Using the unnamed code with r2SCAN, we computed the substitution energy, maximum gap near the Fermi level and change in volume per atom of 11 point defects in crystals that contain selenium. The table gives the values.

```
crystal     crystal structure                      defect  substitution energy (eV)  max. gap near the Fermi level (eV)  change in volume (%)
ZnInAsSe                  R3m  Ga-doped, cell of 28 atoms                     1.232                                0.34                  1.31
Pb5Se3S2                 C2/m  Bi-doped, cell of 30 atoms                     1.290                                0.53                 -0.10
ZrSeF2                 P4/mmm  Ti-doped, cell of 32 atoms                     1.375                                0.54                 -2.11
ZnCdSeS                   R3m  Ga-doped, cell of 32 atoms                     1.318                                0.68                  1.28
In5AgSe4S4              P-42m  Zn-doped, cell of 28 atoms                     0.473                                0.74                 -2.19
Cd8Se3S5                 P3m1  Br-doped, cell of 48 atoms                     0.805                                1.03                  1.72
Zn3Ga2Se6                  R3  Sb-doped, cell of 33 atoms                     2.482                                1.12                  1.36
Ga2Se3                     Cc  Hg-doped, cell of 50 atoms                     1.892                                1.40                  0.63
KNaSe            half-Heusler  As-doped, cell of 24 atoms                     3.167                                1.51                  1.12
In2SeS2                I4_1md  Po-doped, cell of 40 atoms                     0.899                                1.89                  2.15
MgSe                rock salt   S-doped, cell of 54 atoms                    -0.374                                2.50                 -0.52
```

The maximum gap near the Fermi level ranged from 0.34 eV for Ga-doped ZnInAsSe to 2.50 eV for S-doped MgSe. Sorting the crystals by change in volume per atom did not bring the maximum gap near the Fermi level into any clear order.

All defects were treated as neutral. Their energies refer to atoms exchanged with the pure elements.